**Results for crystals that contain lead: Young's modulus, elastic constant C44 and minimum optical phonon frequency**

Calculations with MACE-MPA-0 in MACE 0.3.16 provided the Young's modulus, elastic constant C44 and minimum optical phonon frequency of the 14 crystals that contain lead collected in the following table.

| crystal | Young's modulus (GPa) | C44 (GPa) | min. optical phonon at Γ (cm⁻¹) |
|---|---|---|---|
| CaGe2PbO6 (Fm-3m) | 250 | 134 | -160 |
| YPbPTe (P4/mmm) | 66 | 14 | -58 |
| TaAlPb2O6 (P4/mmm) | 242 | 105 | -44 |
| Li6FePb2 (P-62m) | 24 | 2 | -31 |
| Ge5Pb2C (P3m1) | 50 | 16 | 27 |
| Ge3SnPb2 (I-4m2) | 35 | 17 | 33 |
| TiNbPb2O6 (P4mm) | 69 | 18 | 38 |
| Zr4ZnPbC2 (P-6m2) | 146 | 50 | 50 |
| Ge7Pb (I-42m) | 73 | 37 | 58 |
| YPbPS (P4/mmm) | 88 | 23 | 60 |
| Mg2PbS3 (P-3m1) | 92 | 42 | 61 |
| VPbB2O6 (R-3) | 104 | 30 | 74 |
| ZnCuPb2O6 (R3) | 89 | 26 | 94 |
| V4Ni4Si3Pb (P-43m) | 144 | 58 | 96 |

The elastic constant C44 ranges from 2 GPa for Li6FePb2 to 134 GPa for CaGe2PbO6. Crystals with a higher elastic constant C44 generally have a higher Young's modulus as well, although the relation is not strict.

Ge3SnPb2 and YPbPTe do not follow the tendency. The elastic constant C44 is 17 GPa for Ge3SnPb2 and 14 GPa for YPbPTe, so higher for Ge3SnPb2, while the Young's modulus of Ge3SnPb2 (35 GPa) is lower than that of YPbPTe (66 GPa). On average, the elastic constant C44 is 63 GPa for the 5 crystals that contain oxygen and 29 GPa for the others.

Any negative number among the tabulated phonon frequencies corresponds to an imaginary mode. A structure with such a mode is not stable in the form shown.